The following 6 films that contain barium are listed with their ionisation energy, electron affinity and band gap, as calculated with RPBE in the program VASP. The geometries come from an earlier relaxation with PBEsol.

| crystal | crystal structure | film | ionisation energy (eV) | electron affinity (eV) | band gap (eV) |
|---|---|---|---|---|---|
| BaSeS3(001) | P2_1/m | 6.8 Å | 4.879 | 3.476 | 1.4 |
| Ba2LaTaO6(010) | C2/m | 12.1 Å | 4.753 | 2.436 | 2.3 |
| BaCa2As2(100) | Cmc2_1 | 9.3 Å | 2.938 | 2.388 | 0.6 |
| BaNaBi(10-10) | P-62m | 22.3 Å | 2.569 | 2.208 | 0.4 |
| BaIF(100) | P4/nmm | 11.5 Å | 5.037 | 1.487 | 3.6 |
| BaSiN2(001) | Cmce | 11.3 Å | 3.107 | 1.191 | 1.9 |

The largest electron affinity in the table belongs to BaSeS3(001) (3.476 eV), the smallest to BaSiN2(001) (1.191 eV). There is no obvious connection here between the band gap and the electron affinity.